# Crystals that contain silicon and their longitudinal speed of sound and band gap

We calculated the longitudinal speed of sound and band gap of 12 crystals that contain silicon at the WC level with SIESTA. The values are listed in the table below. The mean atomic mass is fixed by the chemical formula and is therefore not a result of the calculations.

| crystal | structure | mean atomic mass (u) | longitudinal speed of sound (km/s) | band gap (eV) |
|---|---|---|---|---|
| SiC7 | P-43m | 14 | 15.323 | 2.64 |
| SiC | wurtzite | 20 | 12.110 | 2.16 |
| Mg8Si3Ge | Pm-3m | 29 | 7.360 | 0.21 |
| Si2SnO6 | C2 | 30 | 4.225 | 3.02 |
| Si7Ge | P-43m | 34 | 7.853 | 0.30 |
| ZnCu2SiS4 | I-4 | 44 | 5.921 | 1.80 |
| SrSi2 | CdI2 type | 48 | 5.492 | 0.00 |
| MoSi2 | I4/mmm | 51 | 8.560 | 0.00 |
| WSi2 | I4/mmm | 80 | 7.031 | 0.00 |
| Cu2HgSiSe4 | I-42m | 84 | 4.068 | 0.00 |
| SiSn3 | P-4m2 | 96 | 4.068 | 0.00 |
| Si3Bi4 | P-43m | 131 | 3.057 | 0.00 |

SiC7 shows the highest longitudinal speed of sound of all entries, 15.323 km/s. At the other end of the range lies Si3Bi4, with 3.057 km/s. There is a general tendency for the mean atomic mass to decrease as the longitudinal speed of sound increases. The trend does not hold for MoSi2 and Si2SnO6. The longitudinal speed of sound is higher for MoSi2 (8.560 km/s) than for Si2SnO6 (4.225 km/s), but the mean atomic mass of MoSi2, 51 u, is higher than the 30 u of Si2SnO6. A comparison of WSi2 with SrSi2 gives a further counter-example. Despite its higher longitudinal speed of sound (7.031 km/s, against 5.492 km/s for SrSi2), WSi2 shows a mean atomic mass of 80 u, which is higher than the value of 48 u obtained for SrSi2.